## Crystals that contain bromine: band gap and effective electron mass

Here we consider 14 crystals that contain bromine and report their band gap and effective electron mass, which were calculated at the PBE level with FLEUR. Structural relaxation had been carried out beforehand with PBEsol, and these structures were used without change.

| crystal | structure | band gap (eV) | electron mass (mₑ) |
|---|---|---|---|
| Tl2BrF | P4/mmm | 1.3 | 0.41 |
| TlBr | CsCl type | 1.7 | 0.18 |
| MgAgHBr2 | Pmmm | 2.1 | 0.33 |
| Cs3I2Br | I4/mmm | 4.0 | 0.36 |
| Cs2AgBiI4Br2 | I4/mmm | 0.8 | 0.23 |
| SrLi4Se2Br2 | P4/mmm | 2.7 | 0.66 |
| MgPb2Br6 | P-31m | 2.2 | 0.36 |
| LiAg3Br4 | Pm-3m | 0.8 | 0.21 |
| Ag3Br2Cl | P-6m2 | 0.7 | 0.19 |
| Cs2AlInBr2Cl4 | I4/mmm | 2.3 | 0.39 |
| CsBr | CsCl type | 4.6 | 0.30 |
| CsSnBrCl2 | P4/mmm | 0.3 | 0.08 |
| Li5BrCl4 | Immm | 5.7 | 0.45 |
| Mg2BrCl3 | P-6m2 | 3.0 | 0.37 |

At one end of the range stands SrLi4Se2Br2, with an effective electron mass of 0.66 mₑ, and at the other CsSnBrCl2, with 0.08 mₑ. In most cases, a crystal with a larger band gap than another also has a larger effective electron mass.

An example of an exception is provided by CsBr and Tl2BrF. The band gap is larger for CsBr (4.6 eV) than for Tl2BrF (1.3 eV), but the effective electron mass is smaller for CsBr, at 0.30 mₑ against 0.41 mₑ. The mean effective electron mass is 0.44 mₑ among the 3 crystals that contain lithium and 0.29 mₑ among the remaining ones.